The table below lists change in volume per atom and distance to the site's neighbours for 15 point defects in crystals that contain molybdenum, all calculated at the EAM level with LAMMPS.

<table>
<tr><th>crystal</th><th>crystal structure</th><th>defect</th><th>change in volume (%)</th><th>mean distance to neighbours (Å)</th></tr>
<tr><td>AlPtMo6</td><td>Pm-3</td><td>Cu-doped, cell of 32 atoms</td><td>-0.39</td><td>2.8112</td></tr>
<tr><td>NiMo</td><td>P4/mmm</td><td>6.25% W, +1.6% biaxial strain in the (001) plane</td><td>-0.18</td><td>2.6598</td></tr>
<tr><td>TiMo7</td><td>Cmmm</td><td>Ta-doped, cell of 32 atoms</td><td>0.04</td><td>2.7350</td></tr>
<tr><td>ZrMo2</td><td>cubic Laves</td><td>6.25% W</td><td>0.21</td><td>2.6875</td></tr>
<tr><td>WMo2</td><td>I4/mmm</td><td>Ti-doped, cell of 27 atoms</td><td>0.34</td><td>2.7451</td></tr>
<tr><td>WMo5</td><td>P2/m</td><td>25% Ta</td><td>0.35</td><td>2.7359</td></tr>
<tr><td>W3Mo2</td><td>I4/mmm</td><td>Ta-doped, cell of 25 atoms</td><td>0.44</td><td>2.7424</td></tr>
<tr><td>W5Mo</td><td>Cmmm</td><td>5% Ta</td><td>0.45</td><td>2.7451</td></tr>
<tr><td>TiMo2</td><td>Fmmm</td><td>8.33% Zr</td><td>0.49</td><td>2.8200</td></tr>
<tr><td>WMo3</td><td>Immm</td><td>6.67% Ta</td><td>0.59</td><td>2.7411</td></tr>
<tr><td>WMo4</td><td>C2/m</td><td>12.5% Ta</td><td>1.15</td><td>2.7382</td></tr>
<tr><td>Ta3WMo2</td><td>Amm2</td><td>25% Ag</td><td>1.53</td><td>2.9976</td></tr>
<tr><td>W7Mo</td><td>P-4m2</td><td>14.3% Zr</td><td>2.95</td><td>3.0069</td></tr>
<tr><td>W3Mo</td><td>Cmmm</td><td>16.7% Zr</td><td>3.53</td><td>2.8337</td></tr>
<tr><td>TaMo5</td><td>Cmmm</td><td>10% Pb</td><td>7.72</td><td>2.8649</td></tr>
</table>

Looking across the table, distance to the site's neighbours and change in volume per atom tend to rise together, although the trend is not strict. The trend does not hold for Cu-doped AlPtMo6 and WMo5 with 25% Ta. Although Cu-doped AlPtMo6 has the larger distance to the site's neighbours (2.8112 Å against 2.7359 Å), its change in volume per atom is smaller: -0.39 % against 0.35 %. Ranked by distance to the site's neighbours, W7Mo with 14.3% Zr stands at the top with 3.0069 Å and NiMo with 6.25% W at the bottom with 2.6598 Å.